**Calculated density, volume per atom and formation energy for crystals that contain germanium**

The table below lists the density, volume per atom and formation energy of 9 crystals that contain germanium, calculated with r2SCAN in VASP. No calculation was needed for the mean atomic mass, which is obtained from the formula.

| crystal | structure | mean atomic mass (u) | density (g/cm³) | volume per atom (Å³) | formation energy (eV/atom) |
|---|---|---|---|---|---|
| SiGe3O8 | C2 | 31 | 3.6 | 14.52 | -2.0835 |
| CsKGe2Br6 | Pm | 80 | 3.6 | 36.51 | -1.3102 |
| CaCdGe | P-62m | 75 | 5.4 | 23.04 | -0.5707 |
| NbWSi2Ge2 | C2/m | 80 | 8.9 | 14.79 | -0.2134 |
| TiWGe2 | Pmm2 | 94 | 10.0 | 15.62 | -0.0946 |
| Ge3Sn3N8 | P-6 | 49 | 5.7 | 14.33 | 0.0326 |
| Ge3Sn3N8 | Pm | 49 | 5.7 | 14.27 | 0.0816 |
| Si4GeSnC4 | P3m1 | 35 | 4.4 | 13.20 | 0.2104 |
| Si6GeSn3C2 | Cm | 52 | 4.6 | 18.74 | 0.3851 |

Of the crystals in the table, CsKGe2Br6 has the largest volume per atom (36.51 Å³) and Si4GeSnC4 the smallest volume per atom (13.20 Å³). Crystals with a higher mean atomic mass tend to have a larger volume per atom as well, although the trend is not perfect. The trend does not hold everywhere. Compare NbWSi2Ge2 and Si6GeSn3C2, with a mean atomic mass of 80 u and 52 u respectively. Although NbWSi2Ge2 has the higher mean atomic mass, its volume per atom of 14.79 Å³ is smaller than the 18.74 Å³ found for Si6GeSn3C2.